Calculated maximum shift of a host atom and outward shift of the neighbours of nickel vacancies

Here you will find 14 nickel vacancies with their maximum shift of a host atom and outward shift of the neighbours, each value calculated using PBEsol as implemented in VASP.

\begin{tabular}{lrrrr}
\hline
crystal & crystal structure & defect & max. shift of a host atom (Å) & mean outward shift of neighbours (Å) \\
\hline
MgNi4O8 & R-3m & Ni vacancy (site 2 of 2), cell of 25 atoms & 0.07 & 0.06 \\
Na5NiSO2 & P4/mmm & Ni vacancy, cell of 35 atoms & 0.11 & 0.06 \\
NiS2 & Pa-3 & Ni vacancy, cell of 23 atoms & 0.06 & 0.05 \\
HfNi5 & F-43m & Ni vacancy (16-fold site), cell of 23 atoms & 0.03 & 0.01 \\
NiTe2 & Pa-3 & Ni vacancy, cell of 23 atoms & 0.05 & 0.01 \\
TiNiSi2 & P4/mmm & Ni vacancy, cell of 31 atoms & 0.28 & 0.00 \\
HfAlNi & P-62m & Ni vacancy (9-fold site), cell of 26 atoms & 0.06 & -0.01 \\
Be3Ni & I4/mmm & Ni vacancy, cell of 35 atoms & 0.25 & -0.01 \\
MnCoNi6 & P4/mmm & Ni vacancy (next to 4 Mn and 8 Ni), cell of 31 atoms & 0.10 & -0.02 \\
Ni3Si & P4/mmm & Ni vacancy (site 2 of 2), +2\% biaxial strain in the (001) plane, cell of 31 atoms & 0.05 & -0.03 \\
ZrNi2 & cubic Laves & Ni vacancy, cell of 23 atoms & 0.04 & -0.03 \\
Al2NiRu & P4/mmm & Ni vacancy, −3\% biaxial strain in the (001) plane, cell of 31 atoms & 0.05 & -0.04 \\
AlNi & CsCl type & Ni vacancy, cell of 31 atoms & 0.05 & -0.05 \\
NiSi & P2\_13 & Ni vacancy, cell of 31 atoms & 0.14 & -0.08 \\
\hline
\end{tabular}

Of all entries, the Ni vacancy in TiNiSi2 has the largest maximum shift of a host atom (0.28 Å) and the Ni vacancy in HfNi5 has the smallest maximum shift of a host atom (0.03 Å). In this table the maximum shift of a host atom and the outward shift of the neighbours show no clear relation to each other. The 3 crystals that contain silicon have a mean maximum shift of a host atom of 0.16 Å. The others average 0.08 Å.